The following table gives the electron affinity, minimum direct gap and ionisation energy for 6 films that contain aluminium. Every entry is the result of an optB88-vdW calculation performed with SIESTA. I did not relax the structures with the method used for the properties but beforehand, with r2SCAN.

| crystal | crystal structure | film | electron affinity (eV) | minimum direct gap (eV) | ionisation energy (eV) |
|---|---|---|---|---|---|
| GaAlP2(11-20) | P3m1 | 5.8 Å | 4.58 | 1.419 | 5.785 |
| Al4CO4(110) | Cmc2_1 | 9.6 Å | 4.15 | 0.209 | 4.320 |
| Sc3AlN4(010) | C2/m | 4.6 Å | 3.11 | 0.412 | 3.521 |
| AlIn2As3(100) | I-4m2 | 4.2 Å | 3.53 | 1.705 | 5.227 |
| AlGa2Sb3(100) | Imm2 | 6.5 Å | 4.56 | 0.610 | 4.734 |
| AlGa4As5(100) | Imm2 | 4.0 Å | 3.55 | 1.791 | 5.343 |

There is a tendency, though not a strict one, for the ionisation energy to increase with the minimum direct gap. Consider Sc3AlN4(010) and Al4CO4(110). The minimum direct gap is 0.412 eV for Sc3AlN4(010) and 0.209 eV for Al4CO4(110), so Sc3AlN4(010) has the larger minimum direct gap. Its ionisation energy, however, is lower: 3.521 eV, as against 4.320 eV.